Below are calculated values of the effective hole mass, band gap and effective electron mass for 6 crystals of three elements. The method throughout was LAK, run in VASP 6.6.1. These runs used structures relaxed previously with PBEsol.

\begin{tabular}{lrrr}
\hline
crystal & hole mass (mₑ) & band gap (eV) & electron mass (mₑ) \\
\hline
Cd6TeS5 (P3m1) & 0.3 & 0.3 & 0.15 \\
In3BN4 (Pm) & 0.3 & 0.6 & 0.12 \\
InAlN2 (R3m) & 0.5 & 1.6 & 0.19 \\
Zn5SeS4 (R3m) & 0.5 & 2.7 & 0.21 \\
LaScO3 (P3m1) & 2.1 & 4.1 & 1.03 \\
Al3BN4 (Pm) & 0.8 & 5.3 & 0.39 \\
\hline
\end{tabular}

Taken across the table, the crystals with the larger effective hole mass mostly show the larger band gap too. It does not hold for LaScO3 against Al3BN4: effective hole mass 2.1 mₑ against 0.8 mₑ, but band gap 4.1 eV against 5.3 eV, so the band gap of LaScO3 is smaller. The band gap is largest for Al3BN4 (5.3 eV) and smallest for Cd6TeS5 (0.3 eV).